The band gap and mean nearest-neighbour distance of single layers that contain sulfur, as calculated

Here are 7 single layers that contain sulfur with their band gap and mean nearest-neighbour distance, calculated with PBEsol using GPAW.

```json
[
  {"crystal": "AlIn5TeSe3S2", "band gap (eV)": 1.5, "mean nearest-neighbour distance (Å)": 2.530},
  {"crystal": "VAlS4", "band gap (eV)": 0.0, "mean nearest-neighbour distance (Å)": 2.343},
  {"crystal": "In4TeSeS2", "band gap (eV)": 1.2, "mean nearest-neighbour distance (Å)": 2.603},
  {"crystal": "Bi3SbS6", "band gap (eV)": 0.8, "mean nearest-neighbour distance (Å)": 2.707},
  {"crystal": "Ga2Sb2Te3S3", "band gap (eV)": 0.4, "mean nearest-neighbour distance (Å)": 2.461},
  {"crystal": "Ta3Se5S", "band gap (eV)": 0.0, "mean nearest-neighbour distance (Å)": 2.525},
  {"crystal": "MnAsS3", "band gap (eV)": 0.0, "mean nearest-neighbour distance (Å)": 2.321}
]
```

On the whole, the band gap rises with the mean nearest-neighbour distance in this table. Against this, Bi3SbS6 has a larger mean nearest-neighbour distance than AlIn5TeSe3S2 (2.707 Å against 2.530 Å), while its band gap is smaller: 0.8 eV against 1.5 eV. Taking the 3 crystals that contain tellurium, the mean band gap is 1.0 eV, against 0.2 eV for the rest.